### Calculated defect formation energy, outward shift of the neighbours and maximum shift of a host atom of point defects in crystals that contain selenium

Calculations with PET-OMat-S in UPET gave the defect formation energy, outward shift of the neighbours and maximum shift of a host atom shown here. The set covers 12 point defects in crystals that contain selenium.

| crystal | crystal structure | defect | defect formation energy (eV) | mean outward shift of neighbours (Å) | max. shift of a host atom (Å) |
|---|---|---|---|---|---|
| Pb5Te2Se3 | R-3m | Pb-on-Te antisite, cell of 30 atoms | 2.2 | 0.0 | 0.04 |
| HfSeS | – | S-on-Se antisite, sheet, cell of 36 atoms | −0.4 | 0.0 | 0.03 |
| Hg2SeS | P3m1 | Hg vacancy (next to 1 S and 3 Se), cell of 35 atoms | 1.7 | −0.2 | 0.28 |
| Mg3Te2Se | I-4m2 | Mg vacancy (next to 2 Se and 2 Te), cell of 29 atoms | 3.9 | −0.2 | 0.69 |
| NaCrSe2 | R-3m | Na vacancy, cell of 27 atoms | 1.7 | 0.0 | 0.09 |
| Mg2SeS | Cm | Se vacancy (site 2 of 3), cell of 35 atoms | 3.9 | −0.3 | 0.40 |
| WSeS | – | W-on-S antisite, sheet, cell of 36 atoms | 6.1 | 0.0 | 0.04 |
| Cd6SeS5 | Cm | S vacancy (site 4 of 5), cell of 23 atoms | 2.6 | −0.2 | 0.78 |
| SnSeS | R3m | S-on-Sn antisite (site 1 of 2), cell of 24 atoms | 2.6 | 0.0 | 0.30 |
| As2Se3 | – | Se vacancy (site 1 of 3), sheet, cell of 29 atoms | 0.9 | −0.2 | 0.68 |
| Zn3TeSeS | P3m1 | Te-on-S antisite, cell of 24 atoms | 0.6 | 0.2 | 0.22 |
| Pb4Se3S | Pmmm | S-on-Se antisite (site 1 of 2), cell of 32 atoms | 0.0 | 0.0 | 0.05 |

- Top of the range in maximum shift of a host atom: the S vacancy in Cd6SeS5, 0.78 Å. Bottom: the S-on-Se antisite in HfSeS, 0.03 Å.
- In most cases, where the outward shift of the neighbours is larger, the maximum shift of a host atom is smaller.
- The trend fails for the Te-on-S antisite in Zn3TeSeS against the Pb-on-Te antisite in Pb5Te2Se3. Outward shift of the neighbours: 0.2 Å and 0.0 Å. Maximum shift of a host atom: 0.22 Å and 0.04 Å. The maximum shift of a host atom of the Te-on-S antisite in Zn3TeSeS is larger despite the larger outward shift of the neighbours.

The defects carry no charge. Atoms added or removed are exchanged with the pure elements.